Calculations with N12 in VASP 6.6.1 gave the effective hole mass, lattice parameter a and effective electron mass of 6 crystals of space group I-42m that contain selenium, which are listed in the table.

```
crystal     hole mass (mₑ)   a (Å)  electron mass (mₑ)
Ca2InAgSe4            3.92  6.3516                0.22
LiAlCd2Se4            0.39  5.9935                0.17
Mg2InAgSe4            0.38  6.0362                0.14
AlCd2AgSe4            0.35  6.0342                0.10
MgCu2GeSe4            0.19  5.6935                0.07
AlCd2AuSe4            0.16  5.9883                0.05
```

Ca2InAgSe4 had the largest lattice parameter a, at 6.3516 Å, and MgCu2GeSe4 the smallest, at 5.6935 Å. Where the lattice parameter a was larger, the effective hole mass was usually larger too. An exception appeared between Mg2InAgSe4 and LiAlCd2Se4. The lattice parameter a was 6.0362 Å for Mg2InAgSe4 and 5.9935 Å for LiAlCd2Se4, but the effective hole mass was 0.38 mₑ and 0.39 mₑ, so the effective hole mass of Mg2InAgSe4 was smaller.

The calculations gave no information on whether each crystal can actually be made. Some of them exist only on paper.